## Computed distance to the site's neighbours and change in volume per atom for a set of point defects in crystals that contain iron

The following table holds the distance to the site's neighbours and change in volume per atom of 13 point defects in crystals that contain iron. The values come from calculations in LAMMPS with EAM.

| crystal | crystal structure | defect | mean distance to neighbours (Å) | change in volume (%) |
|---|---|---|---|---|
| FePd3 | Cu3Au type | Co-doped, cell of 32 atoms | 2.7043 | −0.093 |
| Fe4Ni7Pt5 | P-4m2 | 20% Ag | 2.6269 | 2.909 |
| Fe3Ni4 | R3m | 16.7% Mo | 2.6084 | 3.703 |
| FeNiPdPt | Pmmm | 12.5% Co | 2.5968 | −0.650 |
| Fe3Co2Ni7 | Pmmm | 14.3% Au | 2.5928 | 4.291 |
| FeNiPt | P3m1 | 25% Co, −1% biaxial strain in the (0001) plane | 2.5917 | −0.051 |
| Fe2Co3Ni3 | P-4m2 | 8.33% Pd | 2.5612 | 1.331 |
| Fe3Ni13 | P-6m2 | Pd-doped, cell of 48 atoms | 2.5476 | 0.832 |
| FeNi6Pt | P4/mmm | Al-doped, cell of 32 atoms | 2.5446 | 0.644 |
| Fe2Ni9Pt | P4/mmm | 5.56% Cu | 2.5212 | 0.388 |
| AlFeCo2 | Heusler | Ni-doped, cell of 32 atoms | 2.5097 | −0.040 |
| FeNi2 | I4/mmm | 20% Co | 2.5060 | −0.426 |
| FeCo | CsCl type | 6.25% Pd | 2.5031 | 0.931 |

Of all entries, Co-doped FePd3 has the largest distance to the site's neighbours (2.7043 Å) and FeCo with 6.25% Pd the smallest distance to the site's neighbours (2.5031 Å). The table shows no clear relation between the distance to the site's neighbours and the change in volume per atom. Fe3Co2Ni7 with 14.3% Au and FeNiPt with 25% Co have nearly the same distance to the site's neighbours (2.5928 Å and 2.5917 Å) but clearly different changes in volume per atom (4.291 % and −0.051 %).